The table below lists the Sommerfeld coefficient and quasiparticle mass enhancement of 16 crystals of two elements, which I calculated with PBEsol+DMFT in w2dynamics. The crystal structures had been relaxed with r2SCAN before these calculations. The calculations assume a paramagnet at 600 K.

```
crystal              Sommerfeld coefficient γ (mJ/(K²·mol of atoms))  mass enhancement
Al2Ru (Cmcm)                                                     0.8             1.121
TiAl3 (Pmmm)                                                     1.3             1.136
NiIr (R-3m)                                                      5.1             1.372
NiGe (P6/mmm)                                                    1.6             1.176
VS (WC type)                                                     2.8             1.346
Ta2Ni (I4/mcm)                                                   2.6             1.052
Co3Pt (Cu3Au type)                                              20.2             2.788
Ti4Al3 (P6/mmm)                                                  1.5             1.194
Cu8Ru (I4/mmm)                                                   1.9             1.219
NiSi2 (fluorite)                                                 0.7             1.062
TiW (Fd-3m)                                                      4.3             1.164
TiCo2 (cubic Laves)                                              5.1             1.401
Nb2C (Pnnm)                                                      1.2             1.075
Al3Co2 (P-3m1)                                                   2.7             1.336
CoSi (Pnma)                                                      2.3             1.434
In2Rh (P4/mmm)                                                   1.2             1.062
```

The smallest Sommerfeld coefficient in this set is that of NiSi2 (0.7 mJ/(K²·mol of atoms)), and the largest is that of Co3Pt (20.2 mJ/(K²·mol of atoms)). In general, the quasiparticle mass enhancement is larger where the Sommerfeld coefficient is larger, though not in every case. This does not hold for Ta2Ni and TiAl3. Although the Sommerfeld coefficient of Ta2Ni is larger (2.6 mJ/(K²·mol of atoms) compared with 1.3 mJ/(K²·mol of atoms)), its quasiparticle mass enhancement of 1.052 is smaller than the 1.136 of TiAl3. The mean Sommerfeld coefficient is 7.6 mJ/(K²·mol of atoms) among the 4 crystals that contain cobalt and 2.1 mJ/(K²·mol of atoms) among the others.